Calculated band gaps of crystals that contain cadmium

For 10 crystals that contain cadmium, the band gaps were calculated with mBJ, using VASP, and the results are collected in the table. All calculations start from structures that were relaxed earlier with PBEsol. No calculation enters the mean atomic mass, which follows from the composition given by each formula.

| crystal | structure | mean atomic mass (u) | band gap (eV) |
|---|---|---|---|
| Y3AlCdS7 | P6_3 | 52.54 | 3.1 |
| Zn2Cd2SeS3 | P3m1 | 66.34 | 2.6 |
| ZnBe2Cd3O6 | P1 | 43.05 | 2.3 |
| CdSnO3 | R32 | 55.82 | 2.3 |
| ZnCd2Te3 | Imm2 | 112.17 | 2.0 |
| KCdP | P4/nmm | 60.83 | 1.8 |
| Cd4Te2SeS | Pmm2 | 101.98 | 1.7 |
| Mg2ZnCdSe4 | R-3m | 67.79 | 1.6 |
| CdSe2 | Pa-3 | 90.12 | 1.5 |
| Cd2HgTe3 | P3m1 | 134.70 | 0.9 |

The band gap and the mean atomic mass move mostly in opposite directions: a larger band gap usually goes with a lower mean atomic mass. ZnCd2Te3 and Mg2ZnCdSe4 go against this tendency: ZnCd2Te3 has the larger band gap (2.0 eV against 1.6 eV), yet its mean atomic mass is higher, 112.17 u against 67.79 u. The 3 crystals that contain sulfur have a mean band gap of 2.5 eV, the others one of 1.8 eV. The largest band gap in this set belongs to Y3AlCdS7 (3.1 eV) and the smallest to Cd2HgTe3 (0.9 eV).